For 10 oxygen vacancies, the outward shift of the neighbours, defect formation energy and maximum gap near the Fermi level were calculated with r2SCAN in the unnamed code and are given below.

```json
[
  {"crystal": "WO3", "crystal structure": "P4/nmm", "defect": "O vacancy (next to 1 W), cell of 31 atoms", "mean outward shift of neighbours (Å)": 0.4, "defect formation energy (eV)": 1.24, "max. gap near the Fermi level (eV)": 1.1},
  {"crystal": "InHO2", "crystal structure": "Pmn2_1", "defect": "O vacancy (site 2 of 2), cell of 31 atoms", "mean outward shift of neighbours (Å)": 0.0, "defect formation energy (eV)": 4.47, "max. gap near the Fermi level (eV)": 2.0},
  {"crystal": "Sc2O3", "crystal structure": "Ia-3", "defect": "O vacancy, cell of 39 atoms", "mean outward shift of neighbours (Å)": 0.0, "defect formation energy (eV)": 0.53, "max. gap near the Fermi level (eV)": 3.2},
  {"crystal": "Tl2O", "crystal structure": "–", "defect": "O vacancy, sheet, cell of 35 atoms", "mean outward shift of neighbours (Å)": 0.0, "defect formation energy (eV)": 2.56, "max. gap near the Fermi level (eV)": 0.5},
  {"crystal": "ZnGa2O4", "crystal structure": "spinel", "defect": "O vacancy, cell of 27 atoms", "mean outward shift of neighbours (Å)": -0.1, "defect formation energy (eV)": 5.37, "max. gap near the Fermi level (eV)": 1.7},
  {"crystal": "ZrTi3O8", "crystal structure": "Pm", "defect": "O vacancy (site 2 of 8), cell of 23 atoms", "mean outward shift of neighbours (Å)": -0.1, "defect formation energy (eV)": 6.32, "max. gap near the Fermi level (eV)": 2.7},
  {"crystal": "GaCuO2", "crystal structure": "P6_3/mmc", "defect": "O vacancy, cell of 31 atoms", "mean outward shift of neighbours (Å)": -0.1, "defect formation energy (eV)": 5.06, "max. gap near the Fermi level (eV)": 1.7},
  {"crystal": "CdO", "crystal structure": "P4_2/mnm", "defect": "O vacancy, cell of 31 atoms", "mean outward shift of neighbours (Å)": -0.2, "defect formation energy (eV)": 2.66, "max. gap near the Fermi level (eV)": 1.3},
  {"crystal": "SiO2", "crystal structure": "P6_322", "defect": "O vacancy (site 1 of 2), cell of 35 atoms", "mean outward shift of neighbours (Å)": -0.3, "defect formation energy (eV)": 0.94, "max. gap near the Fermi level (eV)": 5.8},
  {"crystal": "ZnH2O2", "crystal structure": "–", "defect": "O vacancy, sheet, cell of 34 atoms", "mean outward shift of neighbours (Å)": -1.1, "defect formation energy (eV)": 3.57, "max. gap near the Fermi level (eV)": 2.9}
]
```

Sorting by defect formation energy leaves the outward shift of the neighbours without a recognizable pattern. The O vacancy in ZrTi3O8 has the highest defect formation energy in the table (6.32 eV), and the O vacancy in Sc2O3 has the lowest defect formation energy (0.53 eV). Defect energies are for neutral defects, with atoms exchanged against the pure elements.